Here are 15 crystals of space group Pm that contain oxygen. For each one the table gives the refractive index, effective electron mass and static permittivity. These are calculated values, from PBEsol runs in VASP.

| crystal | long-wavelength refractive index | electron mass (mₑ) | static relative permittivity |
|---|---|---|---|
| TaNbV2O10 | 2.4 | 0.814 | 47.7 |
| TaSbO5 | 2.2 | 0.470 | 26.2 |
| Zr2SiGeO8 | 2.2 | 0.532 | 23.5 |
| ZrHfGeSnO8 | 2.2 | 0.379 | 20.4 |
| ZrSiGeSnO8 | 2.1 | 0.370 | 18.2 |
| MgZnGe2O4 | 2.2 | 0.390 | 17.1 |
| ZnGeO2 | 2.3 | 0.433 | 14.5 |
| SiGeSn2O8 | 2.1 | 0.237 | 13.6 |
| SiGe2SnO8 | 2.1 | 0.256 | 13.2 |
| Al3GaO6 | 1.9 | 0.434 | 13.1 |
| Si2GeSnO8 | 2.0 | 0.326 | 12.5 |
| Ba2SeSO6 | 1.8 | 0.892 | 9.7 |
| Li4H8Br3ClO4 | 1.7 | 0.391 | 8.8 |
| MgBe3O4 | 1.8 | 0.494 | 8.0 |
| Li6AsPO8 | 1.6 | 0.748 | 5.7 |

Crystals with a higher static permittivity tend to have a higher refractive index as well. The rule is not strict. Compare TaSbO5 and ZnGeO2. TaSbO5 has the higher static permittivity, 26.2 against 14.5. But its refractive index, 2.2, is lower than the 2.3 of ZnGeO2.

8 crystals in the table contain germanium. Their mean refractive index is 2.1. The rest average 1.9. TaNbV2O10 has the highest refractive index in the table, at 2.4. Li6AsPO8 has the lowest refractive index, at 1.6.